**On the band gaps of crystals that contain fluorine**

For 12 crystals that contain fluorine, the band gaps were calculated with mBJ using VASP, and the results are given in the following table. Prior to these calculations, PBEsol had been used to relax the crystal structures. The column of mean atomic mass followed from the formula alone and was not part of the calculated results.

| crystal | structure | mean atomic mass (u) | band gap (eV) |
|---|---|---|---|
| NaLi4F5 | I4/mmm | 14.6 | 11.52 |
| Li2TiF6 | P4_2/mnm | 19.5 | 5.97 |
| KNaMgF4 | I4mm | 23.2 | 10.72 |
| NaZnHF2 | Pmmm | 25.5 | 5.59 |
| Mg2FeNiF8 | Immm | 26.3 | 3.40 |
| MgCoF4 | Cmmm | 26.5 | 6.07 |
| Y3SiF5 | P-62m | 43.3 | 1.12 |
| Rb2SrZnF6 | P4/mmm | 43.8 | 7.35 |
| CsNaF2 | P4/mmm | 48.5 | 8.42 |
| Rb2NaBiF6 | P4/mmm | 51.7 | 4.63 |
| CsF | rock salt | 76.0 | 7.56 |
| Cs2IF | P4/mbm | 102.9 | 5.61 |

The largest band gap in the table was that of NaLi4F5 (11.52 eV), and the smallest was that of Y3SiF5 (1.12 eV). No clear relation between the band gap and the mean atomic mass was apparent in this table. Averaged over the 5 crystals that contain sodium, the band gap was 8.18 eV, and over the remaining ones 5.30 eV. Although their band gap was almost identical, 5.59 eV for NaZnHF2 and 5.61 eV for Cs2IF, the two differed clearly in mean atomic mass, with 25.5 u against 102.9 u.